# Crystals of space group I4/mmm: net spin moment per atom, degree of spin polarisation near the Fermi level and density of states near the Fermi level

This table holds calculated net spin moment per atom, degree of spin polarisation near the Fermi level and density of states near the Fermi level for 6 crystals of space group I4/mmm. The method is TPSS, the program VASP. These calculations use structures previously relaxed with PBE. Unlike the other columns, the mean atomic mass comes from the formula alone.

```
crystal   mean atomic mass (u)  net moment per atom (μB)  degree of spin polarisation (%)  DOS within 0.2 eV of the Fermi level (states/eV per atom)
CrHg2O4                  73.88                       0.2                            29.08                                                      0.306
Hf2VN3                   74.99                       0.3                             8.64                                                      0.341
Hf2CrN3                  75.17                       0.4                             9.40                                                      0.353
Ni2Pt                   104.16                       0.6                            69.55                                                      1.403
LaMn2Ge2                 78.81                       0.8                            40.03                                                      0.644
FeCo2Pt2                112.77                       1.4                            53.80                                                      0.830
```

Of all entries, Ni2Pt has the highest degree of spin polarisation near the Fermi level (69.55 %) and Hf2VN3 the lowest (8.64 %). A higher density of states near the Fermi level tends to go with a higher degree of spin polarisation near the Fermi level. Against this tendency, Hf2VN3 has a higher density of states near the Fermi level than CrHg2O4 (0.341 states/eV per atom against 0.306 states/eV per atom) and yet a lower degree of spin polarisation near the Fermi level (8.64 % against 29.08 %).